### Table of heat capacity at 300 K, elastic constant C33 and elastic constant C12 for crystals that contain aluminium

Listed below are 13 crystals that contain aluminium. For each, the heat capacity at 300 K, elastic constant C33 and elastic constant C12 were obtained by calculation with r2SCAN in VASP.

```
crystal           isobaric heat capacity at 300 K (J/(K·mol of atoms))  C33 (GPa)  C12 (GPa)
Al2O3 (R-3c)                                                      15.7      511.6     163.32
Sc2AlN3 (P-3m1)                                                   18.3      505.2     129.28
AlGaO3 (R3c)                                                      17.2      426.4     176.53
AlB2 (P6/mmm)                                                     16.0      417.6     102.73
Al6AsN5 (P31m)                                                    16.7      345.8     116.45
AlInO3 (R3c)                                                      18.1      266.5     163.65
V2Al (I4/mmm)                                                     22.8      249.3     143.05
AlBiO3 (R3c)                                                      19.1      247.7     115.75
Al2Cu (I4/mcm)                                                    23.5      203.5      85.73
Al2SbAs (R3m)                                                     22.5      131.1      37.62
AlIn4P5 (I-4m2)                                                   22.2      104.2      30.66
AlIn4As5 (I-4m2)                                                  23.5       88.2      26.15
AlIn4Sb5 (I-4m2)                                                  24.0       67.0      19.88
```

The heat capacity at 300 K and the elastic constant C33 tend to move in opposite directions across the table. An exception is Sc2AlN3 compared with Al6AsN5. Although Sc2AlN3 has the higher heat capacity at 300 K, 18.3 J/(K·mol of atoms) against 16.7 J/(K·mol of atoms), its elastic constant C33 of 505.2 GPa is higher than the 345.8 GPa of Al6AsN5. Of the crystals listed, 4 contain oxygen. Their mean heat capacity at 300 K is 17.5 J/(K·mol of atoms), while that of the others is 21.1 J/(K·mol of atoms). The series AlIn4P5 22.2 J/(K·mol of atoms), AlIn4As5 23.5 J/(K·mol of atoms), AlIn4Sb5 24.0 J/(K·mol of atoms) differs in one element only, taken from successive periods of the same group. The heat capacity at 300 K increases monotonically along it.